Listed below are 13 crystals that contain gallium together with their effective hole mass and minimum direct gap, each obtained from a WC calculation in GPAW. Note on method: the structures were relaxed with PBEsol ahead of, and independently of, the calculations reported here.

```
crystal,structure,hole mass (mₑ),minimum direct gap (eV)
Al2GaSb3,P3m1,0.1,0.485
AlGaCu2Te4,I-4,0.2,0.651
GaIn2P3,I-4m2,0.1,0.780
Ga2AsCl,Pmn2_1,0.6,0.982
Al2GaAs3,P3m1,0.2,1.058
AlGaInP3,P3m1,0.2,1.080
AlGaBP3,P3m1,0.3,1.127
AlGaInP3,Imm2,0.2,1.470
Ga5AsP4,I-4,0.2,1.551
AlGa3P4,P-43m,0.2,1.577
Al2GaP3,P3m1,0.3,2.047
GaBiO3,R3c,1.5,3.214
AlGaO3,Cm,3.4,3.276
```

The largest minimum direct gap in the table belongs to AlGaO3 (3.276 eV). The smallest minimum direct gap belongs to Al2GaSb3 (0.485 eV). On balance, a larger effective hole mass goes with a larger minimum direct gap in this set. One departure from the trend involves Ga2AsCl and AlGa3P4. The effective hole mass is 0.6 mₑ for Ga2AsCl and 0.2 mₑ for AlGa3P4, whereas the minimum direct gap is 0.982 eV and 1.577 eV respectively, so the minimum direct gap of Ga2AsCl is smaller despite its larger effective hole mass. In the series Al2GaP3 2.047 eV, Al2GaAs3 1.058 eV, Al2GaSb3 0.485 eV, where one element is swapped for the next one down its group, every step brings a drop in the minimum direct gap.

Whether every one of these crystals can actually be made is not something these calculations show. Some are known only on paper.